Below: minimum direct gaps for 15 crystals that contain nitrogen, as calculated with PBE in Quantum ESPRESSO. The mean atomic mass in the table was not calculated in these runs. It follows from the formula. Not all of these crystals have necessarily been made. Some exist only on paper, and the calculations did not decide the question.

| crystal | structure | minimum direct gap (eV) | mean atomic mass (u) |
|---|---|---|---|
| Sc5InN6 | Cmmm | 0.556 | 35 |
| AlGaSb2N4 | Pm | 0.770 | 50 |
| B8PN7 | Cm | 0.830 | 13 |
| YSc3Ga2N6 | Pmm2 | 0.899 | 37 |
| Ge2N2O | Cc | 1.478 | 38 |
| Sc3GaN4 | R-3m | 1.592 | 33 |
| MnSiN2 | Pna2_1 | 1.673 | 28 |
| LiTaN2 | R-3m | 1.916 | 54 |
| YAlBN3 | P3m1 | 1.962 | 28 |
| LiMgN | half-Heusler | 2.332 | 15 |
| Sc4GaN5 | R3m | 2.404 | 32 |
| ScAl2Ga3N6 | P31m | 2.630 | 33 |
| ZnSiN2 | R-3m | 2.722 | 30 |
| HfNF | Pmn2_1 | 2.784 | 70 |
| LiSi2N3 | Cmc2_1 | 5.579 | 18 |

Comparing the minimum direct gap with the mean atomic mass gave no clear pattern for this set. Mean minimum direct gap: 3.325 eV for the 3 crystals that contain silicon, 1.679 eV for the others.